We compute the surface energy and mean nearest-neighbour distance of 18 films with (100) faces that contain oxygen with SevenNet-l3i5, using SevenNet 0.13.0, and collect the results in the table below.

\begin{tabular}{lrrrr}
\hline
crystal & crystal structure & film & surface energy (J/m²) & mean nearest-neighbour distance (Å) \\
\hline
YTaO4(100) & I-4m2 & 4.0 Å & 0.57 & 1.97 \\
VMnO4(100) & Cmmm & 9.5 Å & 0.95 & 1.87 \\
ZrO2(100) & P4\_2/nmc & 3.6 Å & 0.78 & 2.02 \\
TiSiO4(100) & Cmmm & 6.2 Å & 0.41 & 1.77 \\
Pb3O4(100) & Pbam & 6.8 Å & 0.24 & 2.24 \\
MgZnO2(100) & Pmn2\_1 & 4.9 Å & 1.13 & 1.93 \\
SiO2(100) & rutile & 4.2 Å & 0.99 & 1.70 \\
ZrTiO4(100) & Pmn2\_1 & 7.8 Å & 0.41 & 1.87 \\
InBiO3(100) & Pnma & 9.1 Å & 0.66 & 2.16 \\
HfSnO4(100) & Cmmm & 13.4 Å & 0.86 & 2.04 \\
Ta2O5(100) & Pmmn & 9.7 Å & 0.75 & 1.92 \\
SrTiO3(100) & I4/mcm & 11.0 Å & 0.90 & 2.00 \\
AlNO4(100) & I-4 & 6.9 Å & -0.59 & 1.41 \\
SiGeO4(100) & P-42\_1m & 6.5 Å & 0.90 & 1.77 \\
KLaHf2O6(100) & I-42m & 5.7 Å & 0.86 & 2.11 \\
CaSO4(100) & Cmcm & 10.5 Å & 0.24 & 1.64 \\
HfO2(100) & Pca2\_1 & 5.2 Å & 1.04 & 2.00 \\
TiSnPb2O6(100) & I4/m & 8.5 Å & 0.76 & 2.06 \\
\hline
\end{tabular}

The entries do not reveal a consistent dependence of the mean nearest-neighbour distance on the surface energy. With 2.24 Å, Pb3O4(100) reaches the largest mean nearest-neighbour distance of the set. AlNO4(100) marks the other end with 1.41 Å.